## Calculated transverse speed of sound, linear thermal expansion coefficient at 300 K, mean nearest-neighbour distance and heat capacity at 300 K of crystals that contain tungsten

The table below lists transverse speed of sound, linear thermal expansion coefficient at 300 K, mean nearest-neighbour distance and heat capacity at 300 K for 17 crystals that contain tungsten, all calculated with PET-OMAD-S in UPET.

| crystal | structure | transverse speed of sound (km/s) | linear thermal expansion at 300 K (×10⁻⁶/K) | mean nearest-neighbour distance (Å) | isobaric heat capacity at 300 K (J/(K·mol of atoms)) |
|---|---|---|---|---|---|
| WSi | WC type | 2.82 | 10.8 | 2.51 | 22.3 |
| KW3 | Fm-3m | 1.61 | 10.0 | 2.81 | 24.4 |
| CuW | P4/nmm | 2.21 | 8.5 | 2.57 | 24.1 |
| TaW | CsCl type | 1.79 | 6.8 | 2.78 | 24.3 |
| AlWB | Cmcm | 3.73 | 6.7 | 2.16 | 19.6 |
| TaNbRuW | F-43m | 2.62 | 6.5 | 2.74 | 23.9 |
| TaRuW2 | F-43m | 2.50 | 6.3 | 2.73 | 24.2 |
| FeW2B2 | Immm | 3.58 | 5.9 | 2.10 | 19.8 |
| TiW2 | I4/mmm | 2.11 | 5.8 | 2.70 | 23.6 |
| IrW | Pmma | 2.79 | 5.7 | 2.71 | 24.2 |
| WMo | CsCl type | 2.68 | 5.4 | 2.72 | 23.7 |
| NbW2 | I4/mmm | 2.41 | 5.2 | 2.74 | 23.8 |
| TaW3 | Cmmm | 2.28 | 5.1 | 2.73 | 24.0 |
| TaW2Mo | F-43m | 2.42 | 5.1 | 2.75 | 23.8 |
| NbW3 | P4/mmm | 2.43 | 5.1 | 2.76 | 23.8 |
| TaW2 | Fmmm | 2.20 | 5.1 | 2.73 | 24.0 |
| WC | WC type | 4.04 | 3.7 | 2.19 | 17.6 |

A higher transverse speed of sound goes, on the whole, with a lower heat capacity at 300 K. Against the trend, IrW combines a higher transverse speed of sound than TiW2 (2.79 km/s versus 2.11 km/s) with a higher heat capacity at 300 K (24.2 J/(K·mol of atoms) versus 23.6 J/(K·mol of atoms)).